Values of distance to the site's neighbours and change in volume per atom for 12 bismuth-doped crystals follow. They were calculated with PBEsol in GPAW.

```
crystal    crystal structure                                                                defect  mean distance to neighbours (Å)  change in volume (%)
Ca4SiGe               P4/mmm                                            Bi-doped, cell of 24 atoms                            3.249                  1.61
CdPbTe2                 R-3m                                            Bi-doped, cell of 28 atoms                            3.100                  0.03
TaGe2                 P6_222                                            Bi-doped, cell of 27 atoms                            2.886                  2.66
PtSn2               fluorite                                            Bi-doped, cell of 24 atoms                            2.882                  1.18
Li3Zn                  Fm-3m                                            Bi-doped, cell of 32 atoms                            2.842                  2.04
CdSnAs2                I-42d                                            Bi-doped, cell of 32 atoms                            2.769                  1.23
Si3Ge5Sn2                R3m                                            Bi-doped, cell of 30 atoms                            2.757                  2.93
CdSnS3                   R32                                            Bi-doped, cell of 30 atoms                            2.736                  1.55
AlGa2As3                Imm2  Bi-doped, +0.75% biaxial strain in the (001) plane, cell of 30 atoms                            2.657                  1.38
SnC                    I-4m2   Bi-doped, −1.5% biaxial strain in the (001) plane, cell of 32 atoms                            2.294                  1.03
SiGe3C4                P-43m                                            Bi-doped, cell of 32 atoms                            2.247                  4.20
ZrO2                    Ccce     Bi-doped, +2% biaxial strain in the (110) plane, cell of 24 atoms                            2.206                  1.30
```

Distance to the site's neighbours and change in volume per atom show no clear relation in this table. At 4.20 %, the change in volume per atom of Bi-doped SiGe3C4 is the largest change in volume per atom in the table. At 0.03 %, that of Bi-doped CdPbTe2 is the smallest change in volume per atom.